## Table of band gaps for crystals that contain sulfur

We calculated the band gaps of 11 crystals that contain sulfur. The method was HSE06. The program was VASP. The results are collected in the table below. Note the mean atomic mass in the table. It depends only on the formula and is not a calculation result.

| crystal | mean atomic mass (u) | band gap (eV) |
|---|---|---|
| BiS (R-3m) | 121 | 0.00 |
| GePbS2 (P4/mmm) | 86 | 0.03 |
| PbS (R3m) | 120 | 0.91 |
| PbS (zinc blende) | 120 | 1.29 |
| NaTlS2 (P-4m2) | 73 | 1.70 |
| CdS (zinc blende) | 72 | 2.10 |
| BaS (WC type) | 85 | 2.91 |
| ZnS (zinc blende) | 49 | 3.27 |
| K2S (antifluorite) | 37 | 3.32 |
| SiS2 (Ibam) | 31 | 3.90 |
| BeS (P6_3/mmc) | 21 | 5.25 |

- Which crystal has the largest band gap? The answer is BeS, with 5.25 eV. The smallest band gap is found for BiS, with 0.00 eV.
- A pattern appears when we sort by band gap. As the band gap becomes larger, the mean atomic mass mostly becomes lower. Some crystals may break the pattern.
- The trend has exceptions, and PbS (zinc blende) and GePbS2 are one example. PbS (zinc blende) has a larger band gap than GePbS2 (1.29 eV versus 0.03 eV). Still, the mean atomic mass of PbS (zinc blende) is higher (120 u versus 86 u).